A table of crystals that contain titanium: elastic constant C33, Young's modulus and density

Using PBE in VASP 6.6.1, we calculated the elastic constant C33, Young's modulus and density of 15 crystals that contain titanium, and the results are collected in the table below. The mean atomic mass is given by the formula of each crystal, not by the calculations.

| crystal | structure | mean atomic mass (u) | C33 (GPa) | Young's modulus (GPa) | density (g/cm³) |
|---|---|---|---|---|---|
| TiAlIr2 | P4/mmm | 114.82 | 340 | 277 | 13.1 |
| Hf3TiCN3 | P4mm | 79.67 | 532 | 422 | 11.5 |
| TiHgN2 | P3m1 | 69.12 | 238 | 92 | 7.8 |
| ZrTiPd2Sn2 | P-4m2 | 98.23 | 174 | 135 | 7.8 |
| Ba2TiTaO6 | P4/mmm | 59.95 | 275 | 251 | 7.3 |
| TiWO4 | I-4m2 | 49.28 | 221 | 237 | 7.3 |
| TiPbTeO2 | P4/mmm | 82.93 | 126 | 101 | 7.3 |
| TiPbSeO2 | P4/mmm | 73.21 | 142 | 140 | 7.2 |
| TiPbSO2 | P4/mmm | 63.83 | 161 | 163 | 6.7 |
| Ba2ZrTiO6 | P4mm | 50.97 | 187 | 210 | 6.0 |
| TiNbSi2 | P4/mmm | 49.24 | 311 | 117 | 4.9 |
| LiLaTi2O6 | P4/mmm | 33.76 | 304 | 220 | 4.7 |
| TiB2 | P6/mmm | 23.16 | 451 | 576 | 4.5 |
| Ca2ZrTiO6 | P4/mmm | 31.52 | 322 | 231 | 4.0 |
| TiSi4C5 | I-4m2 | 22.03 | 346 | 276 | 3.3 |

Hf3TiCN3 has the highest elastic constant C33 in the table, 532 GPa, and TiPbTeO2 the lowest elastic constant C33, 126 GPa. On the whole, crystals with a higher elastic constant C33 also have a higher Young's modulus, though the rule is not strict. One pair that breaks the pattern is TiHgN2 and TiPbSeO2. Although TiHgN2 has a higher elastic constant C33 (238 GPa, compared with 142 GPa for TiPbSeO2), its Young's modulus is lower (92 GPa, compared with 140 GPa). The series TiPbSO2 161 GPa, TiPbSeO2 142 GPa, TiPbTeO2 126 GPa shows the elastic constant C33 decreasing steadily as one element is swapped for the next one down its group.